### Data for crystals that contain aluminium: volume per atom and net spin moment per atom

Listed here are the volume per atom and net spin moment per atom of 12 crystals that contain aluminium, each value calculated with PBEsol in VASP 6.6.1.

```
crystal        structure  volume per atom (Å³)  net moment per atom (μB)
EuAl2        cubic Laves                 20.92                      2.32
Cr2AlCuSe6            R3                 18.99                      0.47
TaAl2Co             Fmmm                 14.35                      0.00
Mn3Al5Cu3Hg         P4mm                 13.30                      0.55
Cr2AlAs             P2_1                 13.03                      0.23
Al4CoNiPd2          I4mm                 12.90                      0.06
Al5Co2NiCu2         P4mm                 12.00                      0.07
TaNb2AlCo8           R3m                 11.97                      0.00
MnAl4Ni3          P4/mmm                 11.94                      0.24
VAl2Fe4W          P4/mmm                 11.69                      0.09
Al4Co15           P4/mmm                 11.21                      1.09
AlNiO3               R-3                  8.77                      0.20
```

The volume per atom ranges from 8.77 Å³ for AlNiO3 to 20.92 Å³ for EuAl2. Sorting the crystals by volume per atom does not bring their net spin moment per atom into any recognisable order. The 4 crystals that contain nickel have a mean volume per atom of 11.40 Å³, the others one of 14.43 Å³.

I cannot tell from these calculations whether every crystal listed here can be made. Some are known only on paper.